The table lists the volume per atom, transverse speed of sound and shear modulus of 7 crystals of two elements, calculated with SevenNet-0 in SevenNet. The column for mean atomic mass followed from the composition alone and did not depend on the calculations.

```json
[
  {"crystal": "AlN (rock salt)", "volume per atom (Å³)": 8.389, "transverse speed of sound (km/s)": 6.1, "mean atomic mass (u)": 20.5, "shear modulus (GPa)": 150.2},
  {"crystal": "PbBi (P4/mmm)", "volume per atom (Å³)": 31.956, "transverse speed of sound (km/s)": 0.7, "mean atomic mass (u)": 208.1, "shear modulus (GPa)": 5.2},
  {"crystal": "MnZn3 (Cu3Au type)", "volume per atom (Å³)": 13.809, "transverse speed of sound (km/s)": 1.6, "mean atomic mass (u)": 62.8, "shear modulus (GPa)": 18.8},
  {"crystal": "Co3Rh (Cmc2_1)", "volume per atom (Å³)": 11.652, "transverse speed of sound (km/s)": 2.4, "mean atomic mass (u)": 69.9, "shear modulus (GPa)": 57.1},
  {"crystal": "YPt3 (Cu3Au type)", "volume per atom (Å³)": 17.605, "transverse speed of sound (km/s)": 1.7, "mean atomic mass (u)": 168.5, "shear modulus (GPa)": 44.7},
  {"crystal": "MnNi3 (Cu3Au type)", "volume per atom (Å³)": 11.268, "transverse speed of sound (km/s)": 2.6, "mean atomic mass (u)": 57.8, "shear modulus (GPa)": 59.2},
  {"crystal": "Ag2Te (Cmce)", "volume per atom (Å³)": 24.481, "transverse speed of sound (km/s)": 1.0, "mean atomic mass (u)": 114.4, "shear modulus (GPa)": 8.0}
]
```

Sorted by transverse speed of sound, the crystals appeared in exactly the same order as sorted by shear modulus. Among these crystals, the transverse speed of sound was highest for AlN, with 6.1 km/s, and lowest for PbBi, with 0.7 km/s.